**Densities of states near the Fermi level for a set of crystals that contain titanium**

In this exercise we work with 11 crystals that contain titanium, whose densities of states near the Fermi level were computed at the optB88-vdW level in VASP. The crystal structures used here had previously been relaxed with r2SCAN. The mean atomic mass is not a calculated result: it follows directly from the formula.

| crystal | structure | DOS within 0.2 eV of the Fermi level (states/eV per atom) | mean atomic mass (u) |
|---|---|---|---|
| Ti2VCN2 | P3m1 | 0.48 | 31 |
| TiSi | Pnma | 0.32 | 38 |
| TiMo3N4 | P2/m | 0.44 | 49 |
| Zr2TiVSi4 | Pmm2 | 0.53 | 49 |
| ZrTiSi3Ge | C2 | 0.36 | 49 |
| TiTaVN3 | P-6 | 0.26 | 54 |
| Ba2TiTaO6 | Fm-3m | 0.24 | 60 |
| HfTiSi3Ge | C2 | 0.35 | 64 |
| TiTaSi3Ge | C2 | 0.27 | 64 |
| TiWMoC2 | R3m | 0.71 | 70 |
| TiW7 | Cmmm | 0.59 | 167 |

At the top of the range stands TiWMoC2, with a density of states near the Fermi level of 0.71 states/eV per atom. At the bottom stands Ba2TiTaO6, with 0.24 states/eV per atom. If the crystals are sorted by mean atomic mass, the density of states near the Fermi level column does not follow in any clear way. Splitting the table helps. For the 3 crystals that contain tantalum, the mean density of states near the Fermi level is 0.26 states/eV per atom, and for the remaining ones it is 0.47 states/eV per atom.